The table lists the band gaps of 8 crystals of space group Cm that contain oxygen, calculated with r2SCAN in VASP 6.6.1. All structures were first relaxed with LDA. No calculation is needed for the mean atomic mass, which follows from the formula.

| crystal | band gap (eV) | mean atomic mass (u) |
|---|---|---|
| PbGeO3 | 0.3 | 66 |
| In2Cd3GeO8 | 0.8 | 55 |
| Ga2Cd3GeO8 | 1.0 | 48 |
| Y2HfSiO7 | 5.4 | 45 |
| GaInCd3GeO8 | 1.0 | 52 |
| TiZnMoO6 | 2.3 | 34 |
| Mg2Ti3SnO10 | 3.4 | 29 |
| CrPdSeO | 0.0 | 63 |

In most cases, the crystal with the higher mean atomic mass has the smaller band gap. This does not hold for PbGeO3 and CrPdSeO. The mean atomic mass of PbGeO3, 66 u, exceeds the 63 u of CrPdSeO, but the band gap of PbGeO3 is larger: 0.3 eV against 0.0 eV. Y2HfSiO7 has the largest band gap in the table, 5.4 eV, and CrPdSeO the smallest, 0.0 eV. Of the crystals, 4 contain germanium. Their mean band gap is 0.8 eV, against 2.8 eV for the others.